Reading a table of crystals of three elements: effective hole mass and effective electron mass

The effective hole mass and effective electron mass of 14 crystals of three elements appear in the table that follows. They come from calculations with LDA, carried out in SIESTA. It should be borne in mind that the atomic positions and cell shapes come from a prior relaxation with PBE+D3(BJ).

\begin{tabular}{lrr}
\hline
crystal & hole mass (mₑ) & electron mass (mₑ) \\
\hline
MgSn3O4 (P4mm) & 0.99 & 0.444 \\
AlB5As6 (P-6m2) & 0.44 & 0.410 \\
B2PN (Pmm2) & 0.50 & 0.564 \\
SnPbP2 (R3m) & 0.38 & 0.365 \\
MoSeS (R3m) & 0.75 & 0.592 \\
Bi4Te3S3 (Cm) & 0.34 & 0.334 \\
Ga3InSe4 (P3m1) & 0.13 & 0.074 \\
WSeS (R3m) & 0.69 & 0.491 \\
ZrPtS4 (C2/m) & 0.56 & 0.891 \\
Ga7InS8 (P3m1) & 0.35 & 0.165 \\
GaInSe2 (Pm) & 0.10 & 0.061 \\
Mo2SeS3 (P3m1) & 0.76 & 0.564 \\
InB5N6 (R32) & 0.91 & 0.974 \\
Mo4Se7S (P3m1) & 1.04 & 0.581 \\
\hline
\end{tabular}

Crystals with a larger effective hole mass tend, on the whole, to have a larger effective electron mass as well. Compare MgSn3O4 with ZrPtS4: MgSn3O4 has the larger effective hole mass, 0.99 mₑ as against 0.56 mₑ, and yet its effective electron mass (0.444 mₑ) is smaller than that of ZrPtS4 (0.891 mₑ). Taking the 3 crystals that contain gallium on their own, we find a mean effective hole mass of 0.19 mₑ. For the remainder the mean is 0.67 mₑ. The effective hole mass is largest for Mo4Se7S (1.04 mₑ) and smallest for GaInSe2 (0.10 mₑ).